For 7 crystals of three elements, the density and volume per atom were calculated with PBE using the unnamed plane-wave code, and the results are given below. Unlike the other columns, the mean atomic mass comes directly from the formula, not from the calculations.

<table>
<tr><th>crystal</th><th>structure</th><th>density (g/cm³)</th><th>volume per atom (Å³)</th><th>mean atomic mass (u)</th></tr>
<tr><td>Pd3PtSe4</td><td>P4_2/m</td><td>8.4</td><td>20.55</td><td>103.8</td></tr>
<tr><td>BeCd3O4</td><td>P-43m</td><td>6.2</td><td>13.63</td><td>51.3</td></tr>
<tr><td>HfBiH2</td><td>P6/mmm</td><td>8.5</td><td>19.10</td><td>97.4</td></tr>
<tr><td>ZrWN2</td><td>R-3m</td><td>11.4</td><td>11.07</td><td>75.8</td></tr>
<tr><td>Na2Al2O</td><td>R-3m</td><td>1.7</td><td>22.02</td><td>23.2</td></tr>
<tr><td>YNbSe3</td><td>cubic perovskite</td><td>4.6</td><td>30.54</td><td>83.7</td></tr>
<tr><td>Ag3IO</td><td>Pm-3m</td><td>7.7</td><td>20.22</td><td>93.3</td></tr>
</table>

The largest volume per atom in the table belongs to YNbSe3 (30.54 Å³), the smallest to ZrWN2 (11.07 Å³). Crystals with a higher density mostly have a smaller volume per atom, though not without exception. Compare Pd3PtSe4 and BeCd3O4: the density is 8.4 g/cm³ for Pd3PtSe4 and 6.2 g/cm³ for BeCd3O4, yet the volume per atom of Pd3PtSe4, 20.55 Å³, is larger than that of BeCd3O4, 13.63 Å³. Although Pd3PtSe4 has more volume per atom than BeCd3O4, its density is higher. Its mean atomic mass of 103.8 u, compared with 51.3 u for BeCd3O4, accounts for this, as density equals mean atomic mass over volume per atom.

Volumes from PBE are usually slightly larger than measured ones, which makes the densities slightly too low.